### Minimum direct gaps in a set of crystals of two elements

I calculated the minimum direct gaps of 7 crystals of two elements with PBE+D3(BJ) in GPAW 26.7.0 and list the results in the table below. For the crystal structures, I relied on a prior relaxation performed with PBE. Note on the mass column: these values follow from the formulas and were not computed.

```
crystal             minimum direct gap (eV)  mean atomic mass (u)
Zn3P2 (P4_2/nmc)                        0.3                  51.6
ZnO (wurtzite)                          0.7                  40.7
ZnO (P4_2/mnm)                          0.7                  40.7
ZnTe (zinc blende)                      1.1                  96.5
Ge3N4 (P6_3/m)                          1.9                  39.1
SrTe (rock salt)                        2.6                 107.6
MgH2 (rutile)                           4.5                   8.8
```

- The minimum direct gap does not follow the mean atomic mass in any clear way here.
- I find the largest minimum direct gap for MgH2 and the smallest for Zn3P2, at 4.5 eV and 0.3 eV respectively.
- Averaged over the 4 crystals that contain zinc, the minimum direct gap is 0.7 eV. The remaining crystals average 3.0 eV.